This table gives calculated volume per atom and density for 7 crystals of space group Fd-3m. The method is MACE-MPA-0, and the program is MACE. The column of mean atomic masses is derived from the formulas rather than computed.

```
crystal   mean atomic mass (u)  volume per atom (Å³)  density (g/cm³)
Zn3Ni2Si                  56.9                12.808            7.381
Ta                       180.9                18.905           15.894
CoNi                      58.8                10.954            8.915
AlAg                      67.4                17.209            6.506
CuO2                      31.8                11.619            4.552
CsW2O6                    66.3                16.280            6.761
Sc2Ge2O7                  31.6                10.451            5.015
```

In general, the mean atomic mass is higher where the volume per atom is larger, though not in every case. The tendency does not hold for Zn3Ni2Si and CoNi. The volume per atom of Zn3Ni2Si is larger (12.808 Å³ against 10.954 Å³), but its mean atomic mass is lower (56.9 u against 58.8 u).